For 14 films with (100) faces, we calculated the band gap and ionisation energy. The calculations used PBE and were carried out in GPAW. The atomic positions and cells come from an earlier relaxation with LDA.

```
crystal           crystal structure                    film  band gap (eV)  ionisation energy (eV)
ScIn3Te4(100)                     –  8 Å, Te at the surface          0.636                    4.91
HfSnO4(100)                    Cmmm                  10.1 Å          1.160                    7.28
GaTlSe2(100)                 I4/mcm                   3.9 Å          0.981                    5.47
CO2(100)                   P4_12_12                   4.0 Å          4.607                    7.42
GaIn3Te4(100)                 I-42m                   4.1 Å          0.395                    4.54
AlGaO3(100)                    C2/m                  17.3 Å          3.426                    6.73
ZrTiO4(100)                   I-4m2                   3.9 Å          3.720                    7.11
SiSn(100)                      Pmma        16.6 Å, H-capped          0.634                    4.39
ScIn3Te2S2(100)                   –   8 Å, S at the surface          0.910                    5.62
Ga2O3(100)                     C2/m                  11.8 Å          2.466                    6.94
ScIn3Te2Se2(100)                  –  8 Å, Se at the surface          0.858                    5.41
In4Se3(100)                    Pnnm                  12.1 Å          0.197                    4.20
TiSnO4(100)                   I-4m2                   5.7 Å          2.099                    6.29
Bi2TeO2(100)                 I4/mmm                   7.9 Å          0.597                    4.06
```

There is a clear tendency here. The ionisation energy is usually higher when the band gap is larger. The tendency does not hold for AlGaO3(100) and HfSnO4(100). Of the two, AlGaO3(100) has the larger band gap, at 3.426 eV compared with 1.160 eV. But its ionisation energy of 6.73 eV is lower than the 7.28 eV of HfSnO4(100). CO2(100) has the largest band gap in the table. The smallest belongs to In4Se3(100).